## Distance to the site's neighbours and substitution energy of point defects in crystals that contain silicon

The distance to the site's neighbours and substitution energy given here for 8 point defects in crystals that contain silicon were obtained by calculation, with r2SCAN as the method and VASP as the code.

| crystal | crystal structure | defect | mean distance to neighbours (Å) | substitution energy (eV) |
|---|---|---|---|---|
| NbSi2C3 | P3m1 | B-doped, cell of 24 atoms | 2.0333 | 1.080 |
| SiGe5N8 | R-3m | Bi-doped, cell of 28 atoms | 2.1201 | 4.585 |
| SiGe3Sn2N8 | Pm | Bi-doped, cell of 28 atoms | 2.1482 | 3.433 |
| Si5Ge2 | Imm2 | P-doped, cell of 28 atoms | 2.3424 | 0.334 |
| SiGe | I-4m2 | Al-doped, cell of 30 atoms | 2.4496 | 0.613 |
| Ti3Co3SiGe2 | P-6 | Al-doped, cell of 27 atoms | 2.4995 | 0.328 |
| ZrTiPt2Si2 | Pmn2_1 | Ge-doped, cell of 24 atoms | 2.6604 | 0.591 |
| CaSi2 | R-3m | La-doped, cell of 24 atoms | 3.1111 | -0.313 |

For most pairs of crystals in the table, the one whose substitution energy is higher has the smaller distance to the site's neighbours. The comparison between Bi-doped SiGe5N8 and B-doped NbSi2C3 departs from this pattern, since Bi-doped SiGe5N8 has the higher substitution energy, 4.585 eV against 1.080 eV, while its distance to the site's neighbours is larger, 2.1201 Å against 2.0333 Å. Looking at the distance to the site's neighbours column, La-doped CaSi2 stands at the top with 3.1111 Å, whereas B-doped NbSi2C3, at 2.0333 Å, has the smallest distance to the site's neighbours of the table.